**Results for crystals that contain tantalum: volumes per atom**

The volumes per atom given here for 9 crystals that contain tantalum were obtained by calculation, with PBE as the method and the unnamed code as the code. The mean atomic mass listed here is derived from the formula, not computed by the workflow.

```
crystal   structure  mean atomic mass (u)  volume per atom (Å³)
TaSi7         Fm-3m                    47                 27.10
Ta5N         I4/mmm                   153                 15.99
TaI3         P4/mbm                   140                 40.68
Ti4Ta          Fmmm                    74                 17.51
Zr2TaGe2     P4/mmm                   102                 27.16
Ta2NbO2      P4/mmm                    97                 20.93
Ta3Br2         R-3m                   141                 22.18
Ta3N       P6_3/mmc                   139                 15.53
TaBe3Al       Pm-3m                    47                 17.61
```

The largest volume per atom in this set belongs to TaI3 (40.68 Å³), and the smallest volume per atom belongs to Ta3N (15.53 Å³). In this table, volume per atom and mean atomic mass show no clear relation to each other. Although the volume per atom of TaSi7 (27.10 Å³) is close to that of Zr2TaGe2 (27.16 Å³), their mean atomic mass differs clearly, at 47 u against 102 u.